**Band gap and mean nearest-neighbour distance of single layers, calculated values**

The following table gives band gap and mean nearest-neighbour distance for 7 single layers. The values were obtained from WC calculations performed with GPAW.

```
crystal     band gap (eV)  mean nearest-neighbour distance (Å)
PdTe2               1.306                                 2.58
HfTeS               0.000                                 2.65
PdSe2               1.423                                 2.41
Y3Se4               0.000                                 2.79
NbTe2               0.000                                 2.78
Al6Te3SeS2          1.160                                 2.50
PdS2                1.275                                 2.17
```

Crystals with a larger mean nearest-neighbour distance tend to have a smaller band gap. PdTe2 and Al6Te3SeS2 run against this tendency. The mean nearest-neighbour distance of PdTe2 is larger (2.58 Å against 2.50 Å), yet its band gap is larger (1.306 eV against 1.160 eV). Separating the table into the 3 crystals that contain palladium and the rest gives mean values of band gap of 1.335 eV and 0.290 eV, respectively.